Calculated lattice parameter a and Young's modulus of crystals of space group P31m that contain nitrogen

We report here the lattice parameter a and Young's modulus of 10 crystals of space group P31m that contain nitrogen. Each value comes from a GFN1-xTB calculation run in tblite 0.8.0.

| crystal | a (Å) | Young's modulus (GPa) |
|---|---|---|
| In6As3P2N | 7.14 | 48.9 |
| In6P5N | 7.12 | 66.4 |
| Al6As3P2N | 6.61 | 82.1 |
| B6P5N | 5.38 | 365.9 |
| YGa3In2N6 | 5.68 | 60.3 |
| B6PN5 | 4.64 | 650.4 |
| B6AsN5 | 4.69 | 611.9 |
| Ga6As3P2N | 6.79 | 89.3 |
| ScIn5N6 | 6.00 | 73.2 |
| B6AsP2N3 | 5.12 | 378.0 |

Of all entries, B6PN5 shows the smallest lattice parameter a, 4.64 Å, and In6As3P2N the largest, 7.14 Å. The lattice parameter a and the Young's modulus tend to move in opposite directions: a larger lattice parameter a usually comes with a lower Young's modulus. Against this trend, Ga6As3P2N has a larger lattice parameter a than YGa3In2N6 (6.79 Å versus 5.68 Å), and still the Young's modulus of Ga6As3P2N is higher: 89.3 GPa against 60.3 GPa. The series Al6As3P2N 6.61 Å, Ga6As3P2N 6.79 Å, In6As3P2N 7.14 Å replaces one element by the next one down the same group, and the lattice parameter a increases with every step.

The results here do not indicate whether every crystal listed can be made. Several may exist only on paper.